Single layers that contain sulfur: calculated mean nearest-neighbour distance and density of states near the Fermi level

The values in the table were obtained from LDA calculations in SIESTA and cover the mean nearest-neighbour distance and density of states near the Fermi level of 13 single layers that contain sulfur.

| crystal | mean nearest-neighbour distance (Å) | DOS within 0.2 eV of the Fermi level (states/eV per atom) |
|---|---|---|
| GaAuSeS | 2.419 | 0.929 |
| MnS | 2.208 | 0.825 |
| V2TeSeS2 | 2.402 | 0.693 |
| FeS | 2.140 | 0.496 |
| VSnSe2S2 | 2.425 | 0.473 |
| Hf2VS6 | 2.424 | 0.467 |
| NbSnS4 | 2.478 | 0.445 |
| TaSnSe2S2 | 2.507 | 0.396 |
| HfPtTe2S2 | 2.518 | 0.384 |
| TiSeS | 2.435 | 0.273 |
| Re2TeSeS2 | 2.449 | 0.254 |
| TiSnS4 | 2.449 | 0.200 |
| Ti2Sn2SeS7 | 2.444 | 0.165 |

The mean nearest-neighbour distance and the density of states near the Fermi level mostly ran in opposite directions: crystals with a larger mean nearest-neighbour distance generally showed a lower density of states near the Fermi level. Comparing TaSnSe2S2 with Ti2Sn2SeS7 went against the tendency: the mean nearest-neighbour distance of TaSnSe2S2 was larger (2.507 Å against 2.444 Å), yet its density of states near the Fermi level was higher (0.396 states/eV per atom against 0.165 states/eV per atom). The tendency was also broken by GaAuSeS and FeS. At 2.419 Å, the mean nearest-neighbour distance of GaAuSeS was larger than the 2.140 Å of FeS, but the density of states near the Fermi level of GaAuSeS, at 0.929 states/eV per atom, was higher than the 0.496 states/eV per atom found for FeS. GaAuSeS gave the highest density of states near the Fermi level of all the crystals listed (0.929 states/eV per atom), and Ti2Sn2SeS7 gave the lowest density of states near the Fermi level (0.165 states/eV per atom). A mean density of states near the Fermi level of 0.213 states/eV per atom was found for the 3 crystals that contain titanium, and one of 0.536 states/eV per atom for all others. For GaAuSeS and VSnSe2S2, the mean nearest-neighbour distance was almost the same (2.419 Å and 2.425 Å), while the density of states near the Fermi level was clearly different (0.929 states/eV per atom and 0.473 states/eV per atom).